### Computed density, volume per atom and formation energy of crystals of 5 elements

Here we turn to 16 crystals of 5 elements. Their density, volume per atom and formation energy, as listed in the table, come from calculations with SevenNet-0 performed in SevenNet. As for the mean atomic mass, it follows from the formula alone and is not a product of the calculations.

```
crystal               density (g/cm³)  mean atomic mass (u)  volume per atom (Å³)  formation energy (eV/atom)
RbLaZrHfO6 (Cm)                  6.72                  59.0                 14.59                     −3.2308
NaLaZrHfO6 (F-43m)               6.19                  52.8                 14.16                     −3.1212
SrLi2TaNbO7 (P4/mmm)             5.48                  40.6                 12.31                     −2.7403
La4Sb2BrClF4 (Pmm2)              5.96                  82.5                 23.00                     −2.6510
Zr2HfSi2PbO12 (C2)               3.53                  45.3                 21.34                     −2.6099
SrCaNbSnO6 (P4mm)                5.18                  43.5                 13.94                     −2.4503
Li4TaNb2BiO12 (C2)               5.11                  39.8                 12.92                     −2.1888
SrLaCuTeO6 (F-43m)               6.46                  51.4                 13.21                     −1.9369
CsKHfH6O6 (R3)                   4.10                  30.2                 12.22                     −1.7350
YTlAgAuO4 (P-6m2)                8.02                  82.8                 17.14                     −1.3870
LaAg2BiSe2O2 (P4mm)              7.76                  94.2                 20.16                     −1.3341
Cs2HgPdICl5 (I4mm)               4.17                  87.7                 34.96                     −1.1839
Li3AlGa2S5O (Cm)                 3.17                  30.3                 15.87                     −1.1499
Li2Cu4BiAsO8 (P4mm)              5.70                  42.5                 12.39                     −1.0827
Ga3In3Sb3As2P (Pm)               5.20                  91.6                 29.26                     −0.1803
Ga2In4As4PN (C222)               5.29                  78.6                 24.67                     −0.1311
```

Where the mean atomic mass is higher, the volume per atom is usually larger too. The tendency is not without exceptions. Thus SrLaCuTeO6 has a higher mean atomic mass than Li3AlGa2S5O (51.4 u against 30.3 u), yet its volume per atom is smaller: 13.21 Å³ compared with 15.87 Å³. Taken together, the 12 crystals that contain oxygen reach a mean volume per atom of 15.02 Å³. For the remaining crystals the mean is 27.97 Å³. Of the crystals listed, Cs2HgPdICl5 has the largest volume per atom, at 34.96 Å³, and CsKHfH6O6 the smallest, at 12.22 Å³.